## Point defects in crystals that contain lead: distance to the site's neighbours, change in volume per atom and density of states near the Fermi level

We calculate the distance to the site's neighbours, change in volume per atom and density of states near the Fermi level of 9 point defects in crystals that contain lead with PBEsol, using the unnamed plane-wave code, and collect the results below.

```
crystal,crystal structure,defect,mean distance to neighbours (Å),change in volume (%),DOS within 0.4 eV of the Fermi level (states/eV per atom)
Ag5Pb2O6,P-31m,"Bi-doped, cell of 26 atoms",2.317,0.916,0.09
CaPbH4,Pmn2_1,"La-doped, cell of 24 atoms",2.426,2.129,0.12
SiSn2Pb,P2_1/m,"As-doped, cell of 32 atoms",2.672,-1.328,0.17
Li4Ag2PbBi,R3m,"Al-doped, cell of 32 atoms",2.856,0.744,0.18
GePb2C,P-4m2,25% P,2.675,-0.950,0.29
Rh3Pb2S2,R-3m,"Cd-doped, cell of 28 atoms",2.852,-0.869,0.41
Ti4HgPbC2,P-6m2,"Ge-doped, cell of 32 atoms",3.020,-1.802,0.49
Zr2AlRh4Pb,R-3m,"Ta-doped, cell of 32 atoms",2.635,-0.350,0.56
FePdPb4,I422,12.5% Cu,2.934,0.399,0.72
```

At 0.72 states/eV per atom, the density of states near the Fermi level of FePdPb4 with 12.5% Cu is the highest in the set. Bi-doped Ag5Pb2O6 has the lowest, 0.09 states/eV per atom. In general, where the distance to the site's neighbours is larger, the density of states near the Fermi level is higher too. The trend fails for Al-doped Li4Ag2PbBi against Ta-doped Zr2AlRh4Pb: Al-doped Li4Ag2PbBi leads in distance to the site's neighbours (2.856 Å against 2.635 Å), but its density of states near the Fermi level is lower (0.18 states/eV per atom against 0.56 states/eV per atom).